### Crystals that contain zirconium: elastic constant C13, formation energy and elastic constant C33

The elastic constant C13, formation energy and elastic constant C33 listed here for 17 crystals that contain zirconium are calculated values. We obtained them with MACE-MPA-0 in MACE 0.3.16.

| crystal | C13 (GPa) | formation energy (eV/atom) | C33 (GPa) |
|---|---|---|---|
| Zr3TiSe8 (I-42m) | 44.64 | -1.0231 | 100.3 |
| ZrRuSn2O6 (R3m) | 80.23 | -1.7928 | 163.3 |
| ZrAlSiC (P4/mmm) | 42.09 | 0.1665 | 175.3 |
| ZrVH4 (R-3m) | 110.09 | -0.3811 | 214.6 |
| Zr2SeC (P6_3/mmc) | 99.56 | -1.2010 | 243.9 |
| Ba3ZrRu2O9 (P4/mmm) | 113.87 | -2.3612 | 257.1 |
| Ba3ZrSn2O9 (P4/mmm) | 78.70 | -2.6798 | 259.2 |
| ZrMoN (P3m1) | 123.45 | -0.6988 | 261.7 |
| ZrAlNi2 (P6_3/mmc) | 96.10 | -0.6383 | 262.6 |
| ZrCoNiSi2 (I-4m2) | 140.67 | -0.8079 | 285.2 |
| ZrRu2W (P4/mmm) | 161.06 | -0.1442 | 321.3 |
| Sr2ZrNbO6 (P4/m) | 97.28 | -3.1296 | 321.4 |
| ZrTi5CrN7 (I4mm) | 114.34 | -1.5428 | 405.5 |
| Zr2HfCN2 (P-3m1) | 161.37 | -1.5274 | 431.9 |
| Zr2CO (P4/mmm) | 141.33 | -1.7720 | 487.7 |
| Zr3Hf2N5 (I4/mmm) | 146.53 | -1.7729 | 491.9 |
| Zr3Ta2CrC6 (P3m1) | 172.10 | -0.6254 | 507.8 |

Of the crystals listed, Zr3Ta2CrC6 has the highest elastic constant C13 (172.10 GPa) and ZrAlSiC the lowest (42.09 GPa). Across the table, a higher elastic constant C13 tends to go with a higher elastic constant C33. Compare ZrMoN with Sr2ZrNbO6. Although ZrMoN has the higher elastic constant C13 (123.45 GPa, against 97.28 GPa), its elastic constant C33 of 261.7 GPa is lower than the 321.4 GPa of Sr2ZrNbO6.